PBEsol calculations in VASP gave the density, formation energy and volume per atom listed here for 16 crystals of space group Cm that contain carbon. The column of mean atomic mass is taken from the formula alone.

```
crystal      density (g/cm³)  mean atomic mass (u)  formation energy (eV/atom)  volume per atom (Å³)
Zr2HfMoC2N2              8.7                    64                     -0.8054                  12.1
GeSiC2                   4.7                    31                      0.0470                  11.1
La4C4SO3                 5.1                    57                     -1.6227                  18.4
Nb3Si4Ge2C5              5.8                    43                      0.0188                  12.3
Nb3CrC2N2                7.7                    48                     -0.6475                  10.3
Si7Ge4C                  3.7                    42                      0.1781                  18.9
Si8Ge5C3                 3.9                    39                      0.2852                  16.8
Si4PbC5                  5.4                    38                      0.1527                  11.6
TiTaCN                  10.4                    64                     -1.2248                  10.2
Zr5Hf2CN6                9.1                    65                     -1.8516                  11.8
TaSi3Ge2C2               6.5                    54                      0.0734                  14.0
Si7SnC4                  3.7                    30                      0.3435                  13.5
TiRuCN                   7.5                    44                     -0.4577                   9.7
Hf2TaNbWC5              12.9                    87                     -0.6845                  11.2
GeSn3C2                  6.5                    75                      0.6835                  19.4
Si5SnC4                  3.9                    31                      0.5066                  13.0
```

The density mostly rises with the mean atomic mass: a higher mean atomic mass tends to come with a higher density. Compare Si7Ge4C and GeSiC2: the mean atomic mass is 42 u against 31 u, so higher for Si7Ge4C, but the density of Si7Ge4C, 3.7 g/cm³, is lower than the 4.7 g/cm³ of GeSiC2. Heavier atoms, yet lower density: the atoms of Si7Ge4C take up more room than those of GeSiC2 (18.9 Å³ against 11.1 Å³). Mean density: 10.2 g/cm³ for the 3 crystals that contain hafnium, 5.8 g/cm³ for the rest.